# Summary of Young's modulus, volume per atom and longitudinal speed of sound across crystals that contain platinum

The table lists Young's modulus, volume per atom and longitudinal speed of sound for 14 crystals that contain platinum, calculated with EAM in LAMMPS. The atomic mass column is taken from the formula and was not calculated.

```
crystal            mean atomic mass (u)  Young's modulus (GPa)  volume per atom (Å³)  longitudinal speed of sound (km/s)
FeCoNi9Pt (P3m1)                   69.8                  199.0                  11.1                                 5.2
Co2Ni9Pt (P-3m1)                   70.1                  204.8                  11.1                                 5.3
Ni6Pt (R-3m)                       78.2                  190.3                  11.4                                 4.9
NiCu2Pt (I4/mmm)                   95.2                  159.8                  11.7                                 4.4
Fe2Ni4PdPt (Pmm2)                  81.0                  146.1                  11.9                                 4.6
Co2CuPt (Pmmm)                     94.1                  144.6                  11.9                                 4.3
Co6PdPt (P4/mmm)                   81.9                  156.1                  12.1                                 4.8
FeCoNi2Pt4 (Pmmm)                 126.6                  159.7                  12.7                                 4.2
FeNiPdPt (Pmmm)                   104.0                  143.7                  12.9                                 4.4
CoNiPdPt (P4mm)                   104.8                  164.0                  12.9                                 4.5
Al2Cu4Pt (R3m)                     71.9                   84.4                  13.4                                 4.0
AgPt (NiAs type)                  151.5                  144.6                  15.4                                 3.9
TiAu4Pt4 (Cm)                     179.6                   84.9                  16.1                                 3.5
AlPtMo6 (P-4m2)                    99.7                  270.0                  16.2                                 6.0
```

The longitudinal speed of sound ranges from 3.5 km/s for TiAu4Pt4 to 6.0 km/s for AlPtMo6. As a rule, though not without exceptions, a crystal with a higher Young's modulus also has a higher longitudinal speed of sound. Not every pair follows this. For NiCu2Pt the Young's modulus is 159.8 GPa, for Fe2Ni4PdPt it is 146.1 GPa, yet the longitudinal speed of sound of NiCu2Pt, at 4.4 km/s, is lower than the 4.6 km/s of Fe2Ni4PdPt. FeCoNi2Pt4 against FeNiPdPt breaks the tendency too. The Young's modulus of FeCoNi2Pt4 is higher (159.7 GPa vs. 143.7 GPa), but its longitudinal speed of sound, 4.2 km/s, is lower than the 4.4 km/s of FeNiPdPt.